Mean nearest-neighbour distance, surface energy, work function and density of states near the Fermi level, films that contain silicon

The table below holds mean nearest-neighbour distance, surface energy, work function and density of states near the Fermi level for 10 films that contain silicon. All values were calculated with r2SCAN+rVV10 using the unnamed code.

```
crystal        crystal structure    film  mean nearest-neighbour distance (Å)  surface energy (J/m²)  work function (eV)  DOS within 0.2 eV of the Fermi level (states/eV per atom)
NiSi(110)                   Pnma   5.6 Å                                2.174                   2.35               4.729                                                      0.407
Ni3Si(311)            Cu3Au type   4.2 Å                                2.238                   2.68               4.960                                                      0.891
NiPtSiGe(010)             P2_1/m   5.3 Å                                2.300                   1.81               4.854                                                      0.537
NiPtSi2(010)              Pmc2_1  11.6 Å                                2.310                   2.50               4.767                                                      0.469
NiRuSi4(101)              P4/mmm   9.5 Å                                2.324                   1.53               5.179                                                      0.474
Co3Si(0001)             P6_3/mmc   5.9 Å                                2.377                   2.73               5.044                                                      1.310
Pt2SiGe(010)              P2_1/m   7.3 Å                                2.392                   1.66               4.879                                                      0.352
Si2Pb3C(100)               I-4m2   6.2 Å                                2.405                   0.47               4.152                                                      0.270
TiSi(100)                   Pnma  16.3 Å                                2.457                   2.72               2.952                                                      0.445
Hf2TaSi2(100)             P4/mbm  10.2 Å                                2.574                   3.05               4.068                                                      0.661
```

Co3Si(0001) has the highest density of states near the Fermi level in the table, 1.310 states/eV per atom. Si2Pb3C(100) has the lowest, 0.270 states/eV per atom. Crystals with a higher surface energy mostly have a higher density of states near the Fermi level as well. NiSi(110) vs NiRuSi4(101): the surface energy of NiSi(110) is higher (2.35 J/m² vs 1.53 J/m²), its density of states near the Fermi level lower (0.407 states/eV per atom vs 0.474 states/eV per atom). Contrary to the trend.